**Calculated minimum direct gap and electron affinity for films with (001) faces**

Here we report the minimum direct gap and electron affinity for 13 films with (001) faces, all calculated with HSE06@PBE using GPAW 26.7.0. The crystal structures come from an earlier relaxation with PBEsol.

| crystal | crystal structure | film | minimum direct gap (eV) | electron affinity (eV) |
|---|---|---|---|---|
| RbF(001) | rock salt | 14.0 Å | 6.883 | 0.648 |
| NaCl(001) | rock salt | 11.2 Å | 6.370 | 1.364 |
| CsCl(001) | rock salt | 13.8 Å | 5.961 | 0.856 |
| SiO2(001) | P4_32_12 | 8.8 Å | 5.572 | 3.918 |
| LiAlO2(001) | P4_12_12 | 9.4 Å | 5.515 | 2.136 |
| TaAlO4(001) | P2/c | 9.8 Å | 4.867 | 3.146 |
| Zn3Hg2F10(001) | – | 8 Å, Hg at the surface | 4.662 | 4.038 |
| ZnO(001) | rock salt | 14.9 Å | 3.793 | 3.958 |
| Ta3N5(001) | – | 10 Å, Ta at the surface | 2.573 | 2.998 |
| SnO2(001) | P4_2/mnm | 4.8 Å | 2.319 | 5.558 |
| Ge(001) | P4_32_12 | 8.8 Å, H-capped | 2.130 | 3.448 |
| TaAgS3(001) | Pnma | 12.3 Å | 1.425 | 4.856 |
| PbTe(001) | rock salt | 9.7 Å | 1.137 | 3.526 |

The electron affinity ranges from 0.648 eV for RbF(001) to 5.558 eV for SnO2(001). In most cases, a crystal whose electron affinity is larger has a smaller minimum direct gap. SiO2(001) breaks the pattern relative to Ta3N5(001). Its electron affinity is larger (3.918 eV against 2.998 eV), while its minimum direct gap is larger (5.572 eV against 2.573 eV).